## Crystals of two elements: maximum atomic spin moment and density

Below are 16 crystals of two elements with their maximum atomic spin moment and density. I computed every value in GPAW 26.7.0 at the r2SCAN level.

| crystal | max. spin moment of an atom (μB) | density (g/cm³) |
|---|---|---|
| CoCu2 (fluorite) | 1.92 | 7.307 |
| Cr2O3 (R-3c) | 2.66 | 5.213 |
| MnGa4 (Im-3m) | 1.88 | 6.420 |
| MnCo (CsCl type) | 2.99 | 8.197 |
| MnSe (wurtzite) | 4.39 | 4.270 |
| AlCo (WC type) | 1.06 | 5.897 |
| Mn3Sn (Fm-3m) | 3.73 | 7.244 |
| NiO (CsCl type) | 1.54 | 7.135 |
| AlCo (CsCl type) | 0.16 | 6.303 |
| MnNi (CsCl type) | 3.75 | 7.516 |
| TiBr2 (fluorite) | 1.49 | 4.613 |
| CrBr2 (rutile) | 3.53 | 4.161 |
| TiF2 (fluorite) | 1.53 | 4.199 |
| TiAu (CsCl type) | 0.72 | 11.717 |
| InCo2 (P6_3/mmc) | 1.98 | 8.963 |
| Fe7Co (Im-3m) | 2.81 | 8.016 |

Across this table, the maximum atomic spin moment shows no clear dependence on the density. Of all the crystals here, MnSe has the largest maximum atomic spin moment (4.39 μB) and AlCo (CsCl type) the smallest maximum atomic spin moment (0.16 μB). Averaged over the 5 crystals that contain manganese, the maximum atomic spin moment is 3.35 μB. For the rest it is 1.76 μB. MnGa4 and AlCo (CsCl type) have nearly the same density (6.420 g/cm³ and 6.303 g/cm³), but clearly different maximum atomic spin moment: 1.88 μB against 0.16 μB.